Table of change in volume per atom and distance to the site's neighbours for point defects in crystals that contain tellurium

Below are change in volume per atom and distance to the site's neighbours of 10 point defects in crystals that contain tellurium. We calculated them with CP2K 2026.2 at the LDA level.

```
crystal      crystal structure                                                                defect  change in volume (%)  mean distance to neighbours (Å)
GaInCuAgTe4                I-4                                                              12.5% Hg                  0.44                           2.7696
GaTe                  P6_3/mmc                                            Cd-doped, cell of 32 atoms                  0.14                           2.6902
TiMoTe2Se2                P3m1                                            As-doped, cell of 24 atoms                 -0.35                           2.4662
Mo2TeSe3                  P3m1  Sb-doped, −1.5% biaxial strain in the (0001) plane, cell of 54 atoms                 -0.45                           2.7142
Mo2TeSeS2                 P3m1                                            As-doped, cell of 24 atoms                 -1.17                           2.5283
HgTe               zinc blende                                                              6.25% As                 -1.72                           2.5487
Sb2Te2S                    R3m                      25% Bi, +1.2% biaxial strain in the (0001) plane                 -1.72                           3.1235
Bi2Sb2Te5Se                P-1                                            Mg-doped, cell of 30 atoms                 -2.21                           2.9422
Sb2Te2Se                  R-3m                       12.5% P, +2% biaxial strain in the (0001) plane                 -2.60                           2.6659
Mo2Te3S                     Cm                                                               8.33% P                 -2.99                           2.3982
```

- The change in volume per atom ranges from -2.99 % for Mo2Te3S with 8.33% P to 0.44 % for GaInCuAgTe4 with 12.5% Hg.
- We see no clear pattern between change in volume per atom and distance to the site's neighbours in this set.
- Averaged over the 3 crystals that contain antimony, the change in volume per atom is -2.18 %. For the rest it is -0.87 %.